Minimum direct gap, effective electron mass and effective hole mass of crystals that contain scandium

CP2K calculations at the PBE level were carried out for 9 crystals that contain scandium, and the resulting minimum direct gap, effective electron mass and effective hole mass are tabulated below. The geometries used here had been relaxed with PBEsol. The column of mean atomic masses is taken from the formulas and does not stem from the calculations.

```
crystal           mean atomic mass (u)  minimum direct gap (eV)  electron mass (mₑ)  hole mass (mₑ)
MgSc2O4 (spinel)                    25                     3.94               0.902            1.15
Sc2AlN3 (C2/m)                      26                     0.88               0.282            0.40
BaSc2Si2O8 (P-3)                    32                     4.80               0.540            5.78
ScInSiGeO7 (P1)                     34                     3.38               0.440            2.16
YScGaN3 (Imm2)                      41                     1.61               0.353            0.57
Sc2AlBiO6 (R3)                      42                     2.97               0.789            1.75
Y3Sc2InN6 (P3m1)                    46                     0.98               0.299            0.43
ScTaO4 (I4_1md)                     48                     3.52               0.897            2.05
ScHf2TaO8 (I-4)                     59                     4.04               1.738            1.66
```

The effective electron mass ranges from 0.282 mₑ for Sc2AlN3 to 1.738 mₑ for ScHf2TaO8. Where the minimum direct gap is larger, the effective electron mass is, as a rule, larger too. Against this trend, the effective electron mass of BaSc2Si2O8 (0.540 mₑ) is smaller than that of MgSc2O4 (0.902 mₑ), even though the minimum direct gap of BaSc2Si2O8 (4.80 eV) is larger than that of MgSc2O4 (3.94 eV). For the 6 crystals that contain oxygen, the effective electron mass averages 0.884 mₑ, whereas the remaining crystals average 0.311 mₑ.